**Reading a table of point defects in crystals that contain aluminium: maximum atomic spin moment and maximum gap near the Fermi level**

The table below lists the maximum atomic spin moment and maximum gap near the Fermi level of 7 point defects in crystals that contain aluminium, all calculated with HSE06+D3(BJ) in VASP 6.6.1. It should be borne in mind that the atomic positions and cell shapes come from a prior relaxation with r2SCAN.

| crystal | crystal structure | defect | max. spin moment of an atom (μB) | max. gap near the Fermi level (eV) |
|---|---|---|---|---|
| AlGa2P3 | Imm2 | Ga vacancy, cell of 29 atoms | 0.3 | 1.16 |
| Al2AsP | R3m | Al vacancy (next to 1 As and 3 P), cell of 27 atoms | 0.3 | 1.18 |
| Al2B3N5 | R3m | Pb-doped, cell of 40 atoms | 0.3 | 1.44 |
| Na7Al3O8 | P-1 | Al vacancy (site 3 of 3), cell of 35 atoms | 0.7 | 1.47 |
| Al2Se3 | R3 | As-doped, cell of 40 atoms | 0.1 | 1.82 |
| Al2CdS4 | I-4 | Ge-doped, cell of 35 atoms | 0.2 | 2.23 |
| Al2SiO5 | Pnma | Al vacancy (4-fold site), cell of 31 atoms | 0.7 | 4.05 |

No clear tendency links the maximum gaps near the Fermi level to the maximum atomic spin moments of these crystals. At one end of the range of maximum gaps near the Fermi level stands the Al vacancy in Al2SiO5, with 4.05 eV. At the other end is the Ga vacancy in AlGa2P3, with 1.16 eV.